Calculated ionisation energy, band gap and electron affinity for films with (100) faces

The table lists ionisation energy, band gap and electron affinity for 19 films with (100) faces. All values were calculated with SCAN in VASP 6.6.1. Structure relaxation was done separately, with PBEsol.

```
crystal          crystal structure                   film  ionisation energy (eV)  band gap (eV)  electron affinity (eV)
SiGeSn2O8(100)                Cmm2                  9.6 Å                    7.33          1.269                    6.06
AlIn2Cu3O6(100)               C2/m                  7.0 Å                    5.74          0.221                    5.51
GaPO4(100)                     I-4                  4.9 Å                    8.60          3.503                    5.09
NbNO(100)                   I4_1md                  5.9 Å                    6.48          1.578                    4.90
TiO2(100)                     C2/m                 11.7 Å                    7.88          3.186                    4.69
OsSbSe(100)                 P2_1/c                 11.7 Å                    4.88          0.220                    4.66
Sc2GeTe4(100)                I-4m2                  8.7 Å                    4.70          0.563                    4.14
Ga3AsP2(100)                 I-4m2                  7.8 Å                    5.37          1.280                    4.09
Mg4ZnO5(100)                  C2/m                 12.9 Å                    4.41          0.475                    3.94
Si5Ge(100)                    Imm2        7.8 Å, H-capped                    4.92          1.445                    3.47
Bi2SO2(100)                 I4/mmm                  3.8 Å                    5.22          1.831                    3.38
LaGaO3(100)                      –  8 Å, O at the surface                    6.28          3.146                    3.13
HfO2(100)                   Pca2_1                 10.4 Å                    7.52          4.568                    2.96
BaBiBrO2(100)                 I4mm                  4.1 Å                    5.75          2.977                    2.78
KIO3(100)                   P2_1/m                  8.3 Å                    6.57          3.825                    2.74
LiBeAs(100)                 P4/nmm                  7.5 Å                    4.26          1.605                    2.66
Al2O3(100)                    C2/m                 11.5 Å                    7.29          5.148                    2.14
RbGeCl3(100)                P2_1/m                 21.9 Å                    6.07          4.057                    2.01
CsCNO(100)                    Pnma                 11.7 Å                    6.12          4.959                    1.16
```

The electron affinity ranges from 1.16 eV for CsCNO(100) to 6.06 eV for SiGeSn2O8(100). As a tendency, a larger band gap goes with a smaller electron affinity. The tendency does not hold for GaPO4(100) and Si5Ge(100). GaPO4(100) has a larger band gap (3.503 eV vs. 1.445 eV). Its electron affinity is nonetheless larger (5.09 eV vs. 3.47 eV). Consider NbNO(100) and LiBeAs(100). Their band gap is almost equal, at 1.578 eV and 1.605 eV. Their electron affinity is not, at 4.90 eV and 2.66 eV.